# Results for tin-doped crystals that contain germanium: gap between filled and empty levels, distance to the site's neighbours and change in volume per atom

Calculations with PBE in VASP 6.6.1 yield the gap between filled and empty levels, distance to the site's neighbours and change in volume per atom of the 11 tin-doped crystals that contain germanium in the table.

| crystal | crystal structure | defect | gap between filled and empty levels (eV) | mean distance to neighbours (Å) | change in volume (%) |
|---|---|---|---|---|---|
| Si3Ge9N16 | P1 | Sn-doped, cell of 28 atoms | 2.4 | 2.016 | 2.535 |
| Ge3N4 | I-43d | Sn-doped, cell of 28 atoms | 1.3 | 2.040 | 2.488 |
| ZrSi2Ge3N8 | Imm2 | Sn-doped, cell of 28 atoms | 1.5 | 2.142 | 2.609 |
| Al4GeO8 | C2/m | Sn-doped, cell of 26 atoms | 0.0 | 2.178 | 6.958 |
| Mg4SiGeO8 | P3m1 | Sn-doped, cell of 28 atoms | 1.4 | 2.433 | 7.937 |
| Cs2GeCl6 | Fm-3m | Sn-doped, cell of 36 atoms | 2.3 | 2.478 | 1.135 |
| Si5Ge | C2/m | Sn-doped, cell of 24 atoms | 0.5 | 2.548 | 2.047 |
| RuGeS | Pmn2_1 | Sn-doped, cell of 24 atoms | 0.6 | 2.608 | 1.800 |
| Ge | diamond | Sn-doped, cell of 32 atoms | 0.0 | 2.633 | 1.301 |
| Sc2GeTe4 | I-4m2 | Sn-doped, cell of 35 atoms | 0.0 | 3.103 | 1.387 |
| GeSb4Te4 | P-3m1 | Sn-doped, cell of 36 atoms | 0.0 | 3.151 | -0.336 |

Nearly equal in distance to the site's neighbours (2.016 Å and 2.040 Å), Sn-doped Si3Ge9N16 and Sn-doped Ge3N4 differ clearly in gap between filled and empty levels (2.4 eV and 1.3 eV). The distance to the site's neighbours and the gap between filled and empty levels tend to move in opposite directions across the table. A counterexample is Sn-doped RuGeS, whose distance to the site's neighbours of 2.608 Å is larger than the 2.178 Å of Sn-doped Al4GeO8, while its gap between filled and empty levels, 0.6 eV, is larger than the 0.0 eV found for Sn-doped Al4GeO8. Among the crystals, 3 contain nitrogen. Their mean gap between filled and empty levels is 1.7 eV, that of the others 0.6 eV.